Calculations with SevenNet-0 in SevenNet were carried out for 8 crystals that contain zirconium, and the resulting formation energy and Young's modulus are tabulated below.

```
crystal	structure	formation energy (eV/atom)	Young's modulus (GPa)
Zr2TaC	P6_3/mmc	-0.34	73
ZrNb2Mn8Al	P3m1	-0.19	82
ZrVIrSi2	I-4m2	-0.78	83
ZrVN2	P4/mmm	-1.24	199
Zr3HfO8	P1	-3.43	208
Zr6Hf4VAlN12	C2	-1.57	244
Zr2Hf3N5	C2/m	-1.76	260
ZrSi2GeO8	Pm	-2.46	313
```

As a rule, though not without exceptions, the Young's modulus is lower for those crystals whose formation energy is higher. Exceptions do occur. For Zr2Hf3N5, a formation energy of -1.76 eV/atom is found together with a Young's modulus of 260 GPa, and for Zr3HfO8, a formation energy of -3.43 eV/atom together with a Young's modulus of 208 GPa. Thus Zr2Hf3N5 has the higher formation energy, but its Young's modulus is higher. The Young's modulus ranges from 73 GPa for Zr2TaC to 313 GPa for ZrSi2GeO8.